Below you will find 16 crystals that contain cobalt, together with their longitudinal speed of sound, shear modulus and transverse speed of sound. These numbers were calculated using VASP and PBEsol.

| crystal | longitudinal speed of sound (km/s) | shear modulus (GPa) | transverse speed of sound (km/s) |
|---|---|---|---|
| LiCo2AgO4 (C2/m) | 5.2 | 26.1 | 2.0 |
| Nb4Co4SnPb3 (P-43m) | 4.9 | 71.0 | 2.6 |
| MnCo2Sb (Heusler) | 5.5 | 75.5 | 2.8 |
| AlGaCo (half-Heusler) | 5.7 | 48.1 | 2.8 |
| Co3Ag (Cu3Au type) | 5.6 | 86.9 | 3.0 |
| CoGe (P2_13) | 5.7 | 88.3 | 3.1 |
| AlCo2Ge2 (P-3m1) | 5.9 | 73.3 | 3.2 |
| Co2Ir (CdI2 type) | 5.7 | 145.6 | 3.2 |
| TaCoRhRu (Pmmm) | 6.0 | 149.1 | 3.3 |
| CoIr (P4/mmm) | 5.8 | 188.8 | 3.3 |
| Co3Ir (Cu3Au type) | 5.6 | 154.1 | 3.4 |
| Al2CoNi (P4/mmm) | 6.6 | 70.2 | 3.4 |
| ZrCoP (half-Heusler) | 6.7 | 89.3 | 3.6 |
| Na3InCo2O6 (C2/m) | 6.5 | 70.8 | 3.7 |
| Co2C (Pnnm) | 7.4 | 117.8 | 3.8 |
| FeCo (WC type) | 7.3 | 156.6 | 4.0 |

As a rule, crystals with a higher transverse speed of sound also have a higher longitudinal speed of sound, though there are exceptions. Compare Co3Ir with AlCo2Ge2. Although Co3Ir has the higher transverse speed of sound of the two (3.4 km/s and 3.2 km/s), its longitudinal speed of sound of 5.6 km/s is lower than the 5.9 km/s of AlCo2Ge2. The longitudinal speed of sound ranges from 4.9 km/s for Nb4Co4SnPb3 up to 7.4 km/s for Co2C.